Formation energy, volume per atom and Drude plasma energy of crystals of four elements

The formation energy, volume per atom and Drude plasma energy listed here for 8 crystals of four elements are calculated values (r2SCAN, VASP). Unlike the other columns, the mean atomic mass is fixed by the formula alone.

```
crystal   structure  formation energy (eV/atom)  mean atomic mass (u)  volume per atom (Å³)  Drude plasma energy (eV)
Zr2HfCN2      P-3m1                       −1.74                 66.83                  12.3                     6.318
ZrNb2CN2       Imm2                       −1.28                 52.84                  11.4                     6.602
VWCO            R3m                       −0.77                 65.70                  10.3                     5.069
ZrMo2CN2       P3m1                       −0.62                 53.86                  10.9                     4.898
NbGaRhRu       P4mm                       −0.50                 91.65                  14.7                     4.726
VWCN            R3m                       −0.43                 65.20                   9.8                     5.191
TaCuRhRu       P4mm                       −0.33                112.12                  14.2                     3.982
TiCuRuW        P4mm                       −0.10                 99.08                  14.3                     3.646
```

The highest Drude plasma energy belongs to ZrNb2CN2, at 6.602 eV, and the lowest Drude plasma energy to TiCuRuW, at 3.646 eV. Sorting by Drude plasma energy roughly reverses the order by formation energy, with lower formation energies mostly among crystals of higher Drude plasma energy. Not every pair fits. Although the Drude plasma energy of VWCN is higher than that of ZrMo2CN2 (5.191 eV, 4.898 eV), its formation energy, −0.43 eV/atom, is higher than the −0.62 eV/atom of ZrMo2CN2. Averaged over the 5 crystals that contain carbon, the Drude plasma energy is 5.616 eV, against 4.118 eV for the rest.